The ionisation energy and minimum direct gap shown for these 6 films that contain magnesium come from MS2 calculations run in VASP 6.6.1. Structural relaxation preceded these calculations and used r2SCAN.

| crystal | crystal structure | film | ionisation energy (eV) | minimum direct gap (eV) |
|---|---|---|---|---|
| MgPbSeS(11-20) | P-6m2 | 9.9 Å | 5.24 | 1.23 |
| MgTe(10-10) | P6_422 | 14.2 Å | 5.91 | 2.07 |
| MgSb2O6(100) | P4_2/mnm | 7.1 Å | 8.39 | 2.22 |
| MgZnTe2(11-20) | R3m | 8.8 Å | 5.70 | 2.44 |
| MgCdSeS(11-20) | P3m1 | 8.3 Å | 6.19 | 2.54 |
| MgO(10-10) | wurtzite | 8.6 Å | 5.50 | 3.26 |

Of the crystals listed, MgSb2O6(100) has the highest ionisation energy, at 8.39 eV, and MgPbSeS(11-20) the lowest, at 5.24 eV. The ionisation energy does not follow the minimum direct gap in any clear way here.